Below are 13 indium-doped crystals that contain nitrogen. Their distance to the site's neighbours and substitution energy come from PET-OMat-S calculations carried out in UPET.

| crystal | crystal structure | defect | mean distance to neighbours (Å) | substitution energy (eV) |
|---|---|---|---|---|
| Si3N4 | P6_3/m | In-doped, cell of 28 atoms | 2.04 | 5.393 |
| TaN | P6_3/mmc | In-doped, cell of 32 atoms | 2.37 | 5.075 |
| Hf3N4 | Fd-3m | In-doped, cell of 28 atoms | 2.18 | 5.051 |
| HfSiN2O | P2_1 | In-doped, cell of 30 atoms | 2.09 | 4.745 |
| NbN | NiAs type | In-doped, cell of 36 atoms | 2.33 | 4.011 |
| NbCrMo2N4 | P-6m2 | In-doped, cell of 32 atoms | 2.30 | 3.459 |
| TaMoN2 | P-6 | In-doped, cell of 36 atoms | 2.27 | 2.686 |
| Si3Ge3N8 | Cc | In-doped, cell of 28 atoms | 2.06 | 2.600 |
| Zn3Si2GeN6 | P31m | In-doped, cell of 36 atoms | 2.17 | 2.561 |
| Ge3N4 | I-43d | In-doped, cell of 28 atoms | 2.10 | 1.708 |
| Al2GaN3 | Cmc2_1 | In-doped, cell of 24 atoms | 2.12 | 1.678 |
| Zn3N2 | Ia-3 | In-doped, cell of 40 atoms | 2.21 | 0.844 |
| NaSnN | P6_3mc | In-doped, cell of 24 atoms | 2.27 | 0.629 |

The substitution energy and the distance to the site's neighbours vary here without a clear connection. Among these crystals, In-doped NaSnN has the lowest substitution energy, 0.629 eV, while that of In-doped Si3N4 is highest, 5.393 eV. Each defect energy is for a neutral defect, with the pure elements as the source and sink of atoms.